The rows hold 7 crystals with the rock-salt structure. Their lattice parameter a and maximum zone-centre phonon frequency without LO shift are calculated values, obtained with PBEsol+D3 in GPAW 26.7.0.

| crystal | a (Å) | max. phonon at Γ, no LO shift (cm⁻¹) |
|---|---|---|
| AlAs | 5.224 | 205.58 |
| SiC | 4.033 | 430.33 |
| GaAs | 5.284 | 140.33 |
| MgO | 4.190 | 410.44 |
| InAs | 5.605 | 130.39 |
| InP | 5.415 | 184.19 |
| GaP | 5.085 | 185.48 |

Crystals with a larger lattice parameter a tend to have a lower maximum zone-centre phonon frequency without LO shift. AlAs and GaP go against this. AlAs has the larger lattice parameter a (5.224 Å against 5.085 Å) but the higher maximum zone-centre phonon frequency without LO shift (205.58 cm⁻¹ against 185.48 cm⁻¹). The 3 crystals that contain arsenic have a mean lattice parameter a of 5.371 Å. The others average 4.681 Å. Replacing one element by the next in its group gives AlAs 5.224 Å, GaAs 5.284 Å, InAs 5.605 Å. The lattice parameter a increases each time.